## Mean nearest-neighbour distance, effective electron mass and minimum direct gap computed for a set of crystals that contain silicon

We calculated mean nearest-neighbour distance, effective electron mass and minimum direct gap for 9 crystals that contain silicon. All values come from TPSS calculations carried out in VASP.

| crystal | structure | mean nearest-neighbour distance (Å) | electron mass (mₑ) | minimum direct gap (eV) |
|---|---|---|---|---|
| CaSiAs2 | I-42d | 2.507 | 0.45 | 1.385 |
| ZrSiC2 | P3m1 | 1.957 | 0.25 | 0.868 |
| HfSiC2 | P3m1 | 1.950 | 0.34 | 1.323 |
| Si4GePbN8 | R3m | 1.888 | 0.32 | 1.099 |
| TiSiO4 | Cmmm | 1.830 | 0.84 | 1.087 |
| Zr3Si3N8 | R3 | 1.813 | 1.04 | 2.513 |
| Hf3Si3N8 | R3 | 1.807 | 1.02 | 2.826 |
| HfSiO4 | Imm2 | 1.705 | 0.66 | 5.130 |
| SiO2 | P6_222 | 1.620 | 0.52 | 6.143 |

On the whole, minimum direct gap and mean nearest-neighbour distance move in opposite directions here: where the minimum direct gap is larger, the mean nearest-neighbour distance is mostly smaller. A departure from this pattern is seen for CaSiAs2 and TiSiO4. Their minimum direct gaps are 1.385 eV and 1.087 eV, so CaSiAs2 has the larger minimum direct gap, but the mean nearest-neighbour distances are 2.507 Å and 1.830 Å, so the mean nearest-neighbour distance of CaSiAs2 is larger. Of all the entries, SiO2 reaches the largest minimum direct gap and ZrSiC2 the smallest, with 6.143 eV and 0.868 eV respectively.